## Calculated minimum optical phonon frequency, volume per atom and formation energy for crystals of space group Imm2

Here we compare minimum optical phonon frequency, volume per atom and formation energy for 9 crystals of space group Imm2. The values come from calculations with SevenNet-0, run in SevenNet 0.13.0. The formula fixes the mean atomic mass. It is not an output of the calculations.

\begin{tabular}{lrrrr}
\hline
crystal & mean atomic mass (u) & min. optical phonon at Γ (cm⁻¹) & volume per atom (Å³) & formation energy (eV/atom) \\
\hline
SnPb2Te2Se & 144.5 & 35.79 & 33.30 & -0.44 \\
Ga5Sb4As & 91.1 & 43.68 & 28.68 & -0.17 \\
Sr2Ca2As2O & 60.2 & 34.12 & 25.64 & -1.66 \\
Al3SbAsP & 51.4 & 76.49 & 24.32 & -0.41 \\
Si7Sn3 & 55.3 & 64.09 & 24.09 & 0.12 \\
Nb2SiS & 61.5 & 107.02 & 16.49 & -0.74 \\
NaLaZr2O6 & 44.0 & -41.23 & 13.94 & -3.16 \\
BaCaRu2O6 & 47.6 & -75.78 & 12.72 & -1.76 \\
HfTiNbN3 & 60.2 & 40.80 & 10.86 & -1.53 \\
\hline
\end{tabular}

Si7Sn3 has the highest formation energy in the table, at 0.12 eV/atom. NaLaZr2O6 has the lowest formation energy, at -3.16 eV/atom. There is a tendency here. Crystals with a higher formation energy mostly show a higher minimum optical phonon frequency too. Take Ga5Sb4As and Nb2SiS. Ga5Sb4As has the higher formation energy, -0.17 eV/atom against -0.74 eV/atom. But its minimum optical phonon frequency is lower, 43.68 cm⁻¹ against 107.02 cm⁻¹. A mean formation energy of -2.19 eV/atom holds for the 3 crystals that contain oxygen. The remaining crystals average -0.53 eV/atom. A minus sign marks an imaginary phonon frequency in this table. Such a mode shows that the structure is not stable in this form. These results say nothing about whether the crystals can all be made. Some are known only on paper.